Listed below are 18 films that contain palladium together with their work function and density of states near the Fermi level, as calculated in Quantum ESPRESSO 7.5 at the PBEsol level.

| crystal | crystal structure | film | work function (eV) | DOS within 0.2 eV of the Fermi level (states/eV per atom) |
|---|---|---|---|---|
| Sr2AlPd2(100) | Fdd2 | 10.2 Å | 2.98 | 0.70 |
| NaPd3(100) | I4/mmm | 3.9 Å | 3.41 | 1.04 |
| LiInAgPd(110) | F-43m | 9.0 Å | 4.29 | 0.45 |
| Co3Pd2(001) | – | 8 Å, Pd at the surface | 4.53 | 1.16 |
| InPd2Sb(100) | Pmn2_1 | 5.9 Å | 4.56 | 0.56 |
| Co2Pd3(001) | – | 10 Å, Co at the surface | 4.60 | 1.28 |
| CoNiPd(11-20) | P3m1 | 5.2 Å | 4.62 | 1.20 |
| FeNiPd(010) | Imm2 | 7.0 Å | 4.63 | 1.15 |
| PdPtTe2(010) | P2_1/m | 8.0 Å | 4.65 | 0.42 |
| CoPdSi2(100) | P2_1 | 13.8 Å | 4.75 | 0.47 |
| PdSi(001) | P2_13 | 4.8 Å | 4.75 | 0.29 |
| NiPdSi(11-20) | P3m1 | 5.9 Å | 4.78 | 0.56 |
| Ni2Pd3PtSi3(010) | Amm2 | 21.1 Å | 4.79 | 0.26 |
| Fe2PdRu(110) | P4/mmm | 8.4 Å | 4.87 | 1.36 |
| NiPd2IrSi2(11-20) | P3m1 | 4.0 Å | 4.88 | 0.73 |
| Ni3Pd2(100) | C2/m | 7.3 Å | 5.02 | 1.69 |
| NiPdSi4(11-20) | R-3m | 5.9 Å | 5.04 | 0.47 |
| Au2Pd3(001) | – | 10 Å, Au at the surface | 5.38 | 1.26 |

We find no clear pattern linking the density of states near the Fermi level to the work function in this set. The work function hardly separates Co2Pd3(001) (4.60 eV) from PdPtTe2(010) (4.65 eV). The density of states near the Fermi level, by contrast, does: 1.28 states/eV per atom against 0.42 states/eV per atom. The largest work function in the table belongs to Au2Pd3(001), at 5.38 eV, and the smallest to Sr2AlPd2(100), at 2.98 eV.